**Overview of band gaps in crystals of space group Pnma**

For 7 crystals of space group Pnma, the band gaps were calculated with HSE06 using VASP, and the results are given below. These calculations start from structures relaxed with another method, rev-vdW-DF2. Mean atomic masses are taken from the formulas, while all other values are calculated.

| crystal | mean atomic mass (u) | band gap (eV) |
|---|---|---|
| MoSe3 | 83.2 | 0.5 |
| SnS | 75.4 | 1.3 |
| Sn2S3 | 66.7 | 1.1 |
| MoS3 | 48.0 | 1.4 |
| GeO | 44.3 | 2.1 |
| MoO3 | 36.0 | 3.0 |
| LiCoPO4 | 23.0 | 4.7 |

The band gap ranges from 0.5 eV for MoSe3 to 4.7 eV for LiCoPO4. Crystals with a higher mean atomic mass mostly have a smaller band gap, though not without exception. Against this tendency, SnS combines a higher mean atomic mass than Sn2S3 (75.4 u against 66.7 u) with a band gap that is larger (1.3 eV against 1.1 eV). Down one group, with everything else unchanged, the band gap falls throughout: MoO3 3.0 eV, MoS3 1.4 eV, MoSe3 0.5 eV. The mean band gap is 3.3 eV among the 3 crystals that contain oxygen and 1.1 eV among the others.